# Computed work function and density of states near the Fermi level across films with (100) faces

For this table we calculated the work function and density of states near the Fermi level of 12 films with (100) faces, using PBEsol as implemented in GPAW 26.7.0.

```json
[
  {"crystal": "HfSi(100)", "crystal structure": "Pnma", "film": "17.1 Å", "work function (eV)": 2.84, "DOS within 0.2 eV of the Fermi level (states/eV per atom)": 0.480},
  {"crystal": "Ti2BC(100)", "crystal structure": "P2_1/m", "film": "8.7 Å", "work function (eV)": 3.22, "DOS within 0.2 eV of the Fermi level (states/eV per atom)": 0.351},
  {"crystal": "Sc2InNiCu(100)", "crystal structure": "–", "film": "7 Å, Cu at the surface", "work function (eV)": 3.62, "DOS within 0.2 eV of the Fermi level (states/eV per atom)": 0.764},
  {"crystal": "Na2AlSi2Sn(100)", "crystal structure": "–", "film": "8 Å, Sn at the surface", "work function (eV)": 3.65, "DOS within 0.2 eV of the Fermi level (states/eV per atom)": 0.158},
  {"crystal": "Zr2InNi2(100)", "crystal structure": "P4/mbm", "film": "7.1 Å", "work function (eV)": 3.81, "DOS within 0.2 eV of the Fermi level (states/eV per atom)": 0.981},
  {"crystal": "AlSb(100)", "crystal structure": "I-4m2", "film": "16.3 Å", "work function (eV)": 4.16, "DOS within 0.2 eV of the Fermi level (states/eV per atom)": 0.390},
  {"crystal": "ZnAl4Cu(100)", "crystal structure": "I422", "film": "9.1 Å", "work function (eV)": 4.26, "DOS within 0.2 eV of the Fermi level (states/eV per atom)": 0.391},
  {"crystal": "VW3Si6Ge2(100)", "crystal structure": "C2/m", "film": "11.8 Å", "work function (eV)": 4.51, "DOS within 0.2 eV of the Fermi level (states/eV per atom)": 0.583},
  {"crystal": "Pd2TeSe3(100)", "crystal structure": "P2_1", "film": "18.9 Å", "work function (eV)": 4.73, "DOS within 0.2 eV of the Fermi level (states/eV per atom)": 0.514},
  {"crystal": "In2SbN(100)", "crystal structure": "–", "film": "12 Å, N at the surface", "work function (eV)": 4.92, "DOS within 0.2 eV of the Fermi level (states/eV per atom)": 0.417},
  {"crystal": "Nb2Al3W3(100)", "crystal structure": "–", "film": "8 Å, W at the surface", "work function (eV)": 4.94, "DOS within 0.2 eV of the Fermi level (states/eV per atom)": 0.755},
  {"crystal": "NiCu5(100)", "crystal structure": "C2/m", "film": "12.2 Å", "work function (eV)": 4.97, "DOS within 0.2 eV of the Fermi level (states/eV per atom)": 0.476}
]
```

Among the crystals in the table, Zr2InNi2(100) has the highest density of states near the Fermi level at 0.981 states/eV per atom, and Na2AlSi2Sn(100) has the lowest at 0.158 states/eV per atom. Knowing the work function of a crystal here tells you little about its density of states near the Fermi level. Sc2InNiCu(100) and Na2AlSi2Sn(100) have nearly the same work function (3.62 eV and 3.65 eV), but their densities of states near the Fermi level clearly differ: 0.764 states/eV per atom against 0.158 states/eV per atom.